Below are 7 oxygen-doped crystals that contain nitrogen. For each one the table gives the distance to the site's neighbours and change in volume per atom, as calculated with PET-OMAD-S in UPET.

```
crystal    crystal structure                     defect  mean distance to neighbours (Å)  change in volume (%)
HfWN2                  P-6m2  O-doped, cell of 36 atoms                           2.3409                   0.6
Zr2HfN3               I4/mmm  O-doped, cell of 30 atoms                           2.3281                   0.1
Hf3TiN4               I4/mmm  O-doped, cell of 32 atoms                           2.3172                   0.3
Ga5AsP2N2                R3m  O-doped, cell of 30 atoms                           2.3044                   2.1
NbMo3CN3                P3m1  O-doped, cell of 32 atoms                           2.2521                   0.5
WMoN2                   Pmm2  O-doped, cell of 32 atoms                           2.2491                   0.5
TaMoN2                 P-3m1  O-doped, cell of 36 atoms                           2.2336                   0.1
```

Knowing the distance to the site's neighbours of a crystal in this set tells you little about its change in volume per atom. Splitting the table, the 3 entries that contain molybdenum come out at a mean distance to the site's neighbours of 2.2449 Å, compared with 2.3226 Å for the remainder.